**On the mean nearest-neighbour distance and surface energy of films with (100) faces**

Using the unnamed code with PBEsol, we computed mean nearest-neighbour distance and surface energy for 7 films with (100) faces. The values follow.

```
crystal	crystal structure	film	mean nearest-neighbour distance (Å)	surface energy (J/m²)
Ca2PtO4(100)	Pbam	11.4 Å	2.086	1.9
RuB2(100)	Pmmn	4.3 Å	1.860	3.1
Ag8Au(100)	I4/mmm	4.3 Å	2.779	1.2
BaY2NiO5(100)	Immm	7.5 Å	2.165	1.2
SrCl2(100)	Pnnm	16.5 Å	2.837	0.3
CsCuBrCl2(100)	Cmcm	14.5 Å	2.645	0.1
AlCu8(100)	I4/mmm	7.6 Å	2.469	1.9
```

With 3.1 J/m², RuB2(100) tops the table in surface energy. At the bottom is CsCuBrCl2(100), with 0.1 J/m². Crystals whose surface energy is higher tend to have a smaller mean nearest-neighbour distance. This does not hold for Ag8Au(100) and CsCuBrCl2(100). Although Ag8Au(100) has the higher surface energy (1.2 J/m² against 0.1 J/m²), its mean nearest-neighbour distance of 2.779 Å is larger than the 2.645 Å of CsCuBrCl2(100).